The data set contains 20 crystals that contain carbon. For each, the transverse speed of sound, density and elastic constant C33 were calculated with PET-OMat-S, using UPET 0.3.1.

```
crystal,structure,transverse speed of sound (km/s),density (g/cm³),C33 (GPa)
SiC4,R-3m,8.829,3.306,771
Ti4CN2,I4/mmm,5.162,4.938,394
MoSi3C4,P3m1,5.142,4.286,457
TaSi7C8,P3m1,5.092,4.484,470
ZrCrCN,P4/mmm,4.596,6.278,548
VAlSiC,R3m,4.560,4.097,321
Si8GeC,R3m,4.542,2.758,208
HfNbC2,P4/mmm,4.161,10.284,555
ZrHfC2,P4/mmm,4.111,9.532,472
TaMoC2,P-3m1,3.887,11.232,583
Ti2AlW2C3,P3m1,3.882,9.067,358
V3MoC2,P-3m1,3.811,6.645,368
Zr2PC,P-3m1,3.736,5.975,233
YNbCS,R3m,3.704,5.878,235
Ta2AlC,R3m,3.119,11.456,300
Sc2CS,P3m1,2.921,2.764,121
Mn6Co2CN,P4/mmm,2.841,7.184,234
NbInCS,R3m,2.771,5.861,76
HfSiC2,R3m,2.751,7.175,343
ThIn4C4,I4/m,2.228,8.196,267
```

A higher elastic constant C33 goes, for most of the crystals, with a higher transverse speed of sound. The tendency does not hold for HfSiC2 and Si8GeC. Although the elastic constant C33 of HfSiC2 is higher (343 GPa compared with 208 GPa), its transverse speed of sound, 2.751 km/s, is lower than that of Si8GeC, 4.542 km/s. Averaged over the 6 crystals that contain silicon, the transverse speed of sound is 5.153 km/s, while the remaining crystals average 3.638 km/s.